## Calculated volume per atom and net spin moment per atom of crystals of two elements

The table lists volume per atom and net spin moment per atom for 10 crystals of two elements, calculated with PBEsol in VASP.

```
crystal  structure  volume per atom (Å³)  net moment per atom (μB)
V2Se5         Cmmm                24.808                     0.132
CoW7         Im-3m                15.173                     0.181
CoCu3         Imm2                11.084                     0.304
GaRu2     P6_3/mmc                13.716                     0.371
Mn3Ga       I4/mmm                11.950                     0.404
TmP      rock salt                21.182                     0.815
CoPd            Pm                12.722                     1.063
Fe3Co7        Amm2                10.562                     1.768
Fe7Ru        Im-3m                11.413                     2.101
GdIn     CsCl type                26.247                     3.601
```

Sorting by the net spin moment per atom gives no clear trend in the volume per atom. Values of net spin moment per atom run from 0.132 μB (V2Se5) up to 3.601 μB (GdIn).